The following values are calculated, not measured: lattice parameter b, formation energy and lattice parameter a for 9 crystals of space group Cmm2 that contain sulfur, obtained with PET-MAD-S 1.6 in UPET.

```
crystal       b (Å)  formation energy (eV/atom)  a (Å)
NbCu3Se2S2    8.022                       −0.68  7.772
Mg5Cd3S8      8.116                       −1.36  8.123
MgZn2CdSe2S2  8.085                       −1.04  8.001
YScAg2S4      9.125                       −1.51  9.123
Zn3Cd3C2S2    8.083                        0.21  7.315
TaCu3Se2S2    8.033                       −0.68  7.768
Cu3AsSe2S2    7.678                       −0.05  7.599
ZnCd3Te2S2    8.692                       −0.68  8.543
Mg3ZnSe2S2    8.136                       −1.40  8.089
```

The lattice parameter a ranges from 7.315 Å for Zn3Cd3C2S2 to 9.123 Å for YScAg2S4. On the whole, the lattice parameter a follows the lattice parameter b: where the lattice parameter b is larger, the lattice parameter a is usually larger too. One departure from the trend: Zn3Cd3C2S2 has a larger lattice parameter b than NbCu3Se2S2 (8.083 Å versus 8.022 Å), while its lattice parameter a is smaller (7.315 Å versus 7.772 Å).